Calculated band gap, density and mean nearest-neighbour distance of crystals that contain sulfur

For 7 crystals that contain sulfur, the band gap, density and mean nearest-neighbour distance given below were calculated with PBEsol, using VASP. The mean atomic mass is not a result of the calculations. It follows from the chemical formula.

<table>
<tr><th>crystal</th><th>band gap (eV)</th><th>density (g/cm³)</th><th>mean atomic mass (u)</th><th>mean nearest-neighbour distance (Å)</th></tr>
<tr><td>SiSnS3 (R3c)</td><td>0.8</td><td>3.12</td><td>49</td><td>2.2065</td></tr>
<tr><td>V3GeS8 (Immm)</td><td>0.0</td><td>3.76</td><td>40</td><td>2.2752</td></tr>
<tr><td>MgZn2S3 (C222_1)</td><td>2.4</td><td>3.43</td><td>42</td><td>2.3446</td></tr>
<tr><td>NaIn5S8 (F-43m)</td><td>0.4</td><td>4.35</td><td>61</td><td>2.5481</td></tr>
<tr><td>La2SnPbS6 (P2_1/c)</td><td>0.0</td><td>5.41</td><td>80</td><td>2.6556</td></tr>
<tr><td>Mg3PbS4 (Pm-3m)</td><td>0.0</td><td>4.23</td><td>51</td><td>2.7156</td></tr>
<tr><td>K3SbS3 (R3c)</td><td>2.5</td><td>2.73</td><td>48</td><td>2.7310</td></tr>
</table>

A higher density tends to accompany a smaller band gap, though not in every case. Contrary to this tendency, the band gap of NaIn5S8 (0.4 eV) is larger than that of V3GeS8 (0.0 eV), even though the density of NaIn5S8 (4.35 g/cm³) is higher than that of V3GeS8 (3.76 g/cm³). La2SnPbS6 has the highest density in the table, 5.41 g/cm³. The lowest value, 2.73 g/cm³, belongs to K3SbS3.